UPET calculations at the PET-OMat-S level gave the Poisson's ratio, Debye temperature, bulk modulus and elastic constant C44 of the 11 crystals that contain yttrium listed here.

| crystal | Poisson's ratio | elastic Debye temperature (K) | bulk modulus (GPa) | C44 (GPa) |
|---|---|---|---|---|
| YNbN2 (P6_3/mmc) | 0.21 | 662 | 215.28 | 158.12 |
| LaY (R-3m) | 0.22 | 198 | 29.91 | 21.38 |
| YP (rock salt) | 0.22 | 415 | 82.37 | 43.10 |
| Y3Sc2InN6 (P3m1) | 0.24 | 593 | 164.44 | 93.55 |
| YScAlN3 (P3m1) | 0.26 | 683 | 185.60 | 109.28 |
| Y3Sc2Al2N7 (R3m) | 0.26 | 649 | 178.14 | 108.79 |
| Y2BiSb (R-3m) | 0.27 | 216 | 52.70 | 42.58 |
| Cs2NaYF6 (Fm-3m) | 0.27 | 245 | 31.02 | 18.86 |
| Y2GaAg (P4/mmm) | 0.33 | 228 | 63.34 | 41.42 |
| YGaIn2O6 (P-6m2) | 0.35 | 392 | 141.13 | 55.43 |
| GdYPt2Pb2 (R3m) | 0.41 | 129 | 79.48 | 18.30 |

- The bulk modulus ranges from 29.91 GPa for LaY to 215.28 GPa for YNbN2.
- Elastic constant C44 and bulk modulus mostly rise together here.
- One exception: LaY has a higher elastic constant C44 than GdYPt2Pb2 (21.38 GPa against 18.30 GPa), while its bulk modulus is lower (29.91 GPa against 79.48 GPa).
- Averaged over the 4 crystals that contain nitrogen, the bulk modulus is 185.87 GPa. The remaining crystals average 68.56 GPa.